The following table gathers calculated volume per atom, formation energy and minimum direct gap for 7 crystals that contain silicon. The calculations were performed in Quantum ESPRESSO at the rev-vdW-DF2 level.

\begin{tabular}{lrrrr}
\hline
crystal & structure & volume per atom (Å³) & formation energy (eV/atom) & minimum direct gap (eV) \\
\hline
SiPbSbAs & R3m & 33.57 & 0.15 & 0.731 \\
SiSnP2 & R3m & 25.76 & 0.00 & 1.224 \\
SiP & R3m & 20.45 & -0.14 & 1.968 \\
Si3H & P-3m1 & 18.17 & 0.04 & 1.359 \\
MoSiH4N2 & Amm2 & 10.93 & 0.06 & 1.718 \\
AlSiPS & P3m1 & 21.34 & -0.58 & 1.949 \\
SiC & P6\_3/mmc & 14.55 & 0.26 & 0.906 \\
\hline
\end{tabular}

There is a general tendency for the minimum direct gap to be smaller in those crystals whose formation energy is higher. The tendency does not hold for MoSiH4N2 and SiSnP2. Although the formation energy of MoSiH4N2 is higher (0.06 eV/atom as against 0.00 eV/atom), its minimum direct gap of 1.718 eV is larger than the 1.224 eV of SiSnP2. The extremes of formation energy are found in SiC (0.26 eV/atom) and AlSiPS (-0.58 eV/atom). A mean formation energy of -0.24 eV/atom is found for the 3 crystals that contain phosphorus, and one of 0.13 eV/atom for the remaining crystals.

Whether each of these crystals can be prepared is not something these calculations can establish, and a number of them exist only in theory.